The table below lists the elastic constant C12 and Poisson's ratio of 8 crystals that contain germanium, calculated with SevenNet-0 in SevenNet 0.13.0.

```
crystal        structure  C12 (GPa)  Poisson's ratio
TiNiGe      half-Heusler      120.0             0.39
NiPdSiGe            P4mm      144.9             0.44
Ti2MoGe2          P4/mbm      160.3             0.36
NiPdSiGe            Pmm2      144.8             0.44
MgGeO3               R-3      135.5             0.29
TiNi8Si6Ge            R3      165.7             0.43
ScNiGe             P-62m       98.1             0.37
In2Pd3Ge            R-3m      103.0             0.44
```

Within this table there is no discernible connection between the Poisson's ratio and the elastic constant C12.